Calculated values of change in volume per atom and distance to the site's neighbours across point defects in crystals that contain arsenic

Below we give the change in volume per atom and distance to the site's neighbours for 9 point defects in crystals that contain arsenic, as calculated with r2SCAN in VASP.

| crystal | crystal structure | defect | change in volume (%) | mean distance to neighbours (Å) |
|---|---|---|---|---|
| InAs | zinc blende | 12.5% Mn | -2.28 | 2.5201 |
| In2SbAs | P-4m2 | 6.25% Zn | -1.75 | 2.5706 |
| Al6Sb3As2P | P3m1 | Si-doped, cell of 48 atoms | -1.26 | 2.4205 |
| Al2In3Sb3As2 | R3m | 11.1% Sn | -0.41 | 2.7414 |
| GaIn2As3 | Imm2 | Si-doped, cell of 30 atoms | -0.28 | 2.4965 |
| GaIn5As6 | P-4m2 | Zn-doped, cell of 48 atoms | -0.16 | 2.4968 |
| AlGa3Sb2As2 | Pmm2 | 25% Ge | 0.18 | 2.4726 |
| Nb2AsP | Cm | 5.56% Hf | 0.63 | 2.6279 |
| AlGa5As2N4 | P3m1 | Se-doped, cell of 36 atoms | 4.74 | 2.5016 |

Across the table, the change in volume per atom gives no clear indication of the distance to the site's neighbours. We split the table into the 4 crystals that contain gallium and the others. Their mean change in volume per atom is 1.12 % and -1.01 %, respectively. The table spans change in volume per atom values between -2.28 %, for InAs with 12.5% Mn, and 4.74 %, for Se-doped AlGa5As2N4.